## Calculated mean nearest-neighbour distance, density, formation energy and net spin moment per atom for crystals that contain tantalum

The 8 crystals that contain tantalum in the following table were each treated with PBEsol in VASP, and the table shows the calculated mean nearest-neighbour distance, density, formation energy and net spin moment per atom.

```
crystal     structure  mean nearest-neighbour distance (Å)  density (g/cm³)  formation energy (eV/atom)  net moment per atom (μB)
TaNb2VO8         C222                                1.978             6.28                     -2.6151                     0.181
TiTaO4         Cmc2_1                                1.929             6.62                     -2.7943                     0.166
TiTa3O8          P2/m                                1.995             8.73                     -2.8178                     0.057
Ti2TaCo6         C222                                2.422             9.67                     -0.1778                     0.340
TaCrN2             Cm                                2.061             9.88                     -0.6347                     0.439
TiTaFe2       Heusler                                2.575            10.76                     -0.3280                     0.200
TaCrN2           R-3m                                2.094            11.47                     -0.8269                     0.432
Ta2VCo6Ni3        R3m                                2.435            11.53                     -0.2851                     0.146
```

Crystals with a higher formation energy tend to have a larger mean nearest-neighbour distance as well, although the trend is not perfect. Compare Ti2TaCo6 with TiTaFe2: Ti2TaCo6 has the higher formation energy (-0.1778 eV/atom against -0.3280 eV/atom) but the smaller mean nearest-neighbour distance (2.422 Å against 2.575 Å). The largest mean nearest-neighbour distance here is that of TiTaFe2, 2.575 Å, and the smallest is found for TiTaO4, 1.929 Å.